**A table of mean nearest-neighbour distance, effective electron mass and minimum direct gap for crystals of three elements**

Calculations with PBE in VASP supply the mean nearest-neighbour distance, effective electron mass and minimum direct gap of 14 crystals of three elements, which the following table sets side by side.

```
crystal	mean nearest-neighbour distance (Å)	electron mass (mₑ)	minimum direct gap (eV)
KMgF3 (cubic perovskite)	2.1907	0.517	7.29
La2Hf2O7 (Fd-3m)	2.1622	2.311	4.32
YAlO3 (R3)	1.9881	0.533	4.24
CaTiO3 (Amm2)	1.9738	0.800	2.97
Li4AgF5 (R-3m)	2.0871	1.634	2.41
MgZnTe2 (P-4m2)	2.7236	0.127	1.48
Sc4InN5 (R-3m)	2.2677	0.381	1.42
CaZn3O4 (Pm)	2.0177	0.216	1.28
Ca4Bi2O (I4/mmm)	2.7267	0.216	1.11
LiPSe2 (Cc)	2.3989	0.392	0.96
CuBiO2 (P3m1)	2.1248	0.519	0.94
Ga3B2P5 (R3m)	2.1372	0.348	0.91
Zn3CdTe4 (Amm2)	2.6998	0.070	0.79
Sr3SnSe (P3m1)	3.2218	0.169	0.65
```

No crystal here has a mean nearest-neighbour distance above that of Sr3SnSe, 3.2218 Å, and none falls below that of CaTiO3, 1.9738 Å. Sort the crystals by effective electron mass, and their mean nearest-neighbour distances mostly run the other way. Compare KMgF3 with CaZn3O4. The effective electron mass is larger for KMgF3, 0.517 mₑ against 0.216 mₑ, and still the mean nearest-neighbour distance of KMgF3 is larger: 2.1907 Å against 2.0177 Å.